Below are 8 crystals that contain ruthenium with their minimum optical phonon frequency, density and maximum zone-centre phonon frequency without LO shift. Every value comes from a PET-OMat-S calculation in UPET.

| crystal | min. optical phonon at Γ (cm⁻¹) | density (g/cm³) | max. phonon at Γ, no LO shift (cm⁻¹) |
|---|---|---|---|
| TaNbIrRu5 (Pmm2) | 102 | 13.565 | 192.4 |
| V2RuRe (Heusler) | 146 | 11.690 | 242.8 |
| Ru2B3C (Pmn2_1) | -118 | 7.748 | 881.5 |
| NbRuMo2O10 (P4mm) | 91 | 4.634 | 834.9 |
| Al7Ni2Cu3Ru2 (P4mm) | 60 | 6.373 | 395.7 |
| Ru2SnPbO6 (P4/mmm) | -152 | 8.241 | 629.5 |
| IrRuSi4 (P4/mmm) | 111 | 7.218 | 351.4 |
| Ag3Ru (Cmmm) | -59 | 10.531 | 182.6 |

In general, the density is lower where the maximum zone-centre phonon frequency without LO shift is higher, though not in every case. The tendency does not hold for Ru2B3C and Al7Ni2Cu3Ru2. The maximum zone-centre phonon frequency without LO shift of Ru2B3C is higher (881.5 cm⁻¹ against 395.7 cm⁻¹), but its density is higher (7.748 g/cm³ against 6.373 g/cm³). The density ranges from 4.634 g/cm³ for NbRuMo2O10 to 13.565 g/cm³ for TaNbIrRu5. Phonon frequencies below zero in the table are imaginary frequencies. Their presence means the structure cannot be stable in this form.